# Computed lattice parameter c and maximum zone-centre phonon frequency without LO shift for crystals with the rutile structure

What follows is a set of 10 crystals with the rutile structure, with the lattice parameter c and maximum zone-centre phonon frequency without LO shift of each worked out by calculation with AM05 in SIESTA 5.4.2.

| crystal | c (Å) | max. phonon at Γ, no LO shift (cm⁻¹) |
|---|---|---|
| FeBr2 | 3.73 | 201.25 |
| SiO2 | 2.68 | 927.45 |
| TiO2 | 2.95 | 794.66 |
| FeCl2 | 3.52 | 299.78 |
| SrBr2 | 4.70 | 138.73 |
| CaBr2 | 4.38 | 201.74 |
| PbBr2 | 4.62 | 145.12 |
| SnBr2 | 4.46 | 143.76 |
| GeO2 | 2.92 | 801.20 |
| SnO2 | 3.26 | 717.38 |

As a loose trend, the maximum zone-centre phonon frequency without LO shift is lower in those crystals whose lattice parameter c is larger. The trend is not without exceptions. The lattice parameter c of CaBr2 is larger than that of FeBr2, 4.38 Å compared with 3.73 Å, but the maximum zone-centre phonon frequency without LO shift of CaBr2 is higher: 201.74 cm⁻¹ against 201.25 cm⁻¹. Averaged over the 4 crystals that contain oxygen, the maximum zone-centre phonon frequency without LO shift is 810.17 cm⁻¹. For the others, it is 188.40 cm⁻¹. SiO2 has the highest maximum zone-centre phonon frequency without LO shift in the table, 927.45 cm⁻¹, and SrBr2 the lowest maximum zone-centre phonon frequency without LO shift, 138.73 cm⁻¹. Where only one element changes, going down a group of the periodic table, the maximum zone-centre phonon frequency without LO shift drops each time (SiO2 927.45 cm⁻¹, GeO2 801.20 cm⁻¹, SnO2 717.38 cm⁻¹).